Lattice parameter a, elastic constant C44, transverse speed of sound and Young's modulus of crystals of the CsCl type

Each row is one of 14 crystals of the CsCl type. The columns give the lattice parameter a, elastic constant C44, transverse speed of sound and Young's modulus. These are calculated values (r2SCAN, the unnamed code).

```
crystal   a (Å)  C44 (GPa)  transverse speed of sound (km/s)  Young's modulus (GPa)
SrCd     4.0400         22                             1.824                  41.68
LaZn     3.7532         37                             2.064                  68.92
ThAs     3.6504         30                             1.854                  96.58
YAu      3.5848         35                             1.776                  87.59
LuAu     3.5042         46                             1.730                 113.41
MoSb     3.3036         88                             3.016                 232.72
InPd     3.2671         56                             1.799                  94.23
MnAu     3.2120         67                             1.626                  91.74
FeSn     3.0932         28                             2.169                 126.27
RuGe     3.0087         46                             2.677                 205.39
GaRu     2.9984        124                             3.151                 271.52
AlIr     2.9927        143                             2.836                 286.29
RuSi     2.9122         81                             3.682                 308.97
GaCo     2.8441        125                             2.995                 219.85
```

The lattice parameter a is largest for SrCd (4.0400 Å) and smallest for GaCo (2.8441 Å). As a rule, a higher Young's modulus comes with a smaller lattice parameter a. There may be exceptions. Not all crystals follow it. LuAu has a higher Young's modulus than MnAu, 113.41 GPa versus 91.74 GPa. Its lattice parameter a, however, is larger: 3.5042 Å versus 3.2120 Å. The mean lattice parameter a is 2.9731 Å for the 3 crystals that contain ruthenium. It is 3.3859 Å for the remaining crystals.